Surface energy and mean nearest-neighbour distance of films with (110) faces

This entry covers 8 films with (110) faces. Their surface energy and mean nearest-neighbour distance were calculated with PET-MAD-S 1.6, using UPET.

```
crystal       crystal structure    film  surface energy (J/m²)  mean nearest-neighbour distance (Å)
KHg2(110)                  Imma  10.8 Å                    0.3                               3.2083
ZrOs(110)             CsCl type   9.3 Å                    2.6                               2.7541
PbS(110)              rock salt   8.5 Å                    0.3                               2.7346
TaNbRu2(110)             P4/mmm   4.3 Å                    2.6                               2.6214
Pd2SiGe(110)             P4/mmm   6.5 Å                    0.9                               2.5594
LiAl2Rh(110)            Heusler  10.6 Å                    1.4                               2.5361
V(110)                      bcc   6.4 Å                    2.7                               2.5042
HgS(110)            zinc blende   8.3 Å                    0.2                               2.4854
```

In this set, the surface energy does not follow the mean nearest-neighbour distance in any clear way. The highest surface energy here is 2.7 J/m², for V(110). The lowest is 0.2 J/m², for HgS(110).